**Crystals that contain scandium: calculated density of states near the Fermi level and Fermi velocity**

For 10 crystals that contain scandium, the density of states near the Fermi level and Fermi velocity listed here were calculated with r2SCAN, using VASP 6.6.1. Before these calculations, the structures were relaxed with another method, PBEsol. Mean atomic masses are taken from the formula rather than from the calculations.

| crystal | structure | mean atomic mass (u) | DOS within 0.2 eV of the Fermi level (states/eV per atom) | mean Fermi velocity (×10⁵ m/s) |
|---|---|---|---|---|
| Mg2ScTa | Pmm2 | 68.63 | 0.92 | 2.973 |
| ScNb3 | P2/m | 80.92 | 1.26 | 3.151 |
| ScTaGa2 | Pmm2 | 91.34 | 0.63 | 3.404 |
| ScVHg | I4mm | 98.83 | 0.58 | 3.616 |
| ScPd3 | Cu3Au type | 91.05 | 0.64 | 3.879 |
| ScGe | Cmcm | 58.79 | 0.46 | 4.766 |
| ScAg2 | I4/mmm | 86.90 | 0.36 | 5.625 |
| ScB2 | P6/mmm | 22.19 | 0.27 | 6.398 |
| ScS | rock salt | 38.51 | 0.49 | 7.785 |
| ScAl3 | Cu3Au type | 31.48 | 0.30 | 7.933 |

- In general, a higher density of states near the Fermi level goes with a lower Fermi velocity, though not in every case.
- An exception appears with ScS and ScAg2. Although ScS has the higher density of states near the Fermi level (0.49 states/eV per atom against 0.36 states/eV per atom), its Fermi velocity of 7.785 ×10⁵ m/s is higher than the 5.625 ×10⁵ m/s of ScAg2.
- With 7.933 ×10⁵ m/s, ScAl3 has the highest Fermi velocity in the table, and Mg2ScTa has the lowest, at 2.973 ×10⁵ m/s.